# Notes on densities of states near the Fermi level in crystals that contain selenium

Calculated densities of states near the Fermi level for 10 crystals that contain selenium (TPSS, VASP). The crystal structures used here come from relaxations done with PBE+D3(BJ). The column of mean atomic mass was worked out from the formulae, not calculated.

| crystal | DOS within 0.2 eV of the Fermi level (states/eV per atom) | mean atomic mass (u) |
|---|---|---|
| Pt2Se3S (P3m1) | 0.196 | 109.9 |
| HfPtTeSe3 (P3m1) | 0.196 | 123.0 |
| Ti2Se3S (P3m1) | 0.278 | 60.8 |
| TiSe2 (CdI2 type) | 0.297 | 68.6 |
| GaAgSeS (P3m1) | 0.392 | 72.2 |
| ReWSeS3 (P3m1) | 0.411 | 90.9 |
| HfReSeS3 (P3m1) | 0.459 | 90.0 |
| ReSeS (R3m) | 0.676 | 99.1 |
| TaReSe2S2 (P3m1) | 0.732 | 98.2 |
| CeBiSe2Cl2 (P4mm) | 1.252 | 96.3 |

Sorting by density of states near the Fermi level does not put the mean atomic mass in any recognisable order.